Table of maximum atomic spin moment and density of states near the Fermi level for point defects in crystals that contain nickel

The table lists maximum atomic spin moment and density of states near the Fermi level for 6 point defects in crystals that contain nickel. All values are calculated with WC in SIESTA. Before these calculations, all structures were relaxed with r2SCAN.

```
crystal	crystal structure	defect	max. spin moment of an atom (μB)	DOS within 0.4 eV of the Fermi level (states/eV per atom)
FeNi3	Cu3Au type	Ge-doped, cell of 32 atoms	2.9	0.897
FeCo4Ni4	I4/mmm	Pt-doped, cell of 27 atoms	2.7	1.096
Cr2NiO4	spinel	O interstitial, cell of 29 atoms	2.6	0.446
LiNiP2O7	C2	O vacancy (site 2 of 4), cell of 32 atoms	1.7	0.309
FeCo2NiB4	Amm2	N interstitial, cell of 25 atoms	1.0	0.504
LaNiO3	R-3c	Y-doped, cell of 40 atoms	0.4	0.380
```

Maximum atomic spin moment ranges from 0.4 μB for Y-doped LaNiO3 to 2.9 μB for Ge-doped FeNi3. Mostly, a crystal with a larger maximum atomic spin moment also has a higher density of states near the Fermi level. An exception is Ge-doped FeNi3: its maximum atomic spin moment is larger than that of Pt-doped FeCo4Ni4 (2.9 μB against 2.7 μB), yet its density of states near the Fermi level is lower (0.897 states/eV per atom against 1.096 states/eV per atom).